For 18 crystals of four elements, the table reports the bulk modulus, shear modulus and volume per atom. These are calculated values: MACE was used with MACE-MPA-0+D3(BJ) throughout.

<table>
<tr><th>crystal</th><th>bulk modulus (GPa)</th><th>shear modulus (GPa)</th><th>volume per atom (Å³)</th></tr>
<tr><td>MgZnFeH6 (F-43m)</td><td>131</td><td>59.71</td><td>6.652</td></tr>
<tr><td>ZrSi2GeO8 (P2/m)</td><td>249</td><td>144.75</td><td>9.492</td></tr>
<tr><td>HfZn2SnO6 (R3)</td><td>145</td><td>78.55</td><td>11.634</td></tr>
<tr><td>CdGe2SnO7 (C2)</td><td>125</td><td>42.17</td><td>13.134</td></tr>
<tr><td>Sr2ZrTiO6 (Amm2)</td><td>134</td><td>60.17</td><td>13.283</td></tr>
<tr><td>Pb4BiSb3O14 (R-3m)</td><td>130</td><td>57.24</td><td>14.510</td></tr>
<tr><td>KNbWO6 (Imma)</td><td>101</td><td>74.59</td><td>15.790</td></tr>
<tr><td>Zn2Be3Cd2S7 (R3m)</td><td>78</td><td>29.59</td><td>18.442</td></tr>
<tr><td>CsRb3As4O8 (Pm)</td><td>22</td><td>9.58</td><td>20.385</td></tr>
<tr><td>Ga2In2As3N (Pm)</td><td>66</td><td>26.01</td><td>21.928</td></tr>
<tr><td>AlGaIn3P5 (Pm)</td><td>81</td><td>35.01</td><td>23.564</td></tr>
<tr><td>Mg2Al2Te2S3 (P-3m1)</td><td>40</td><td>19.02</td><td>23.789</td></tr>
<tr><td>CaSn3Se3S (Pm-3m)</td><td>54</td><td>21.06</td><td>25.889</td></tr>
<tr><td>CdHgSeS (R3m)</td><td>50</td><td>10.48</td><td>27.470</td></tr>
<tr><td>ZnBeHgTe3 (Cm)</td><td>53</td><td>20.28</td><td>28.137</td></tr>
<tr><td>Ga2In2Te3S (R3m)</td><td>25</td><td>14.97</td><td>29.405</td></tr>
<tr><td>SrHgPBr (Pmm2)</td><td>31</td><td>15.62</td><td>30.537</td></tr>
<tr><td>CsRbPb2Cl6 (P4/mmm)</td><td>23</td><td>9.62</td><td>36.412</td></tr>
</table>

The largest volume per atom in the table belongs to CsRbPb2Cl6, at 36.412 Å³. The smallest belongs to MgZnFeH6, at 6.652 Å³. As a general tendency, the bulk modulus is lower where the volume per atom is larger. Compare ZnBeHgTe3 with CsRb3As4O8. Although ZnBeHgTe3 has the larger volume per atom (28.137 Å³, against 20.385 Å³ for CsRb3As4O8), its bulk modulus of 53 GPa is higher than the 22 GPa of CsRb3As4O8.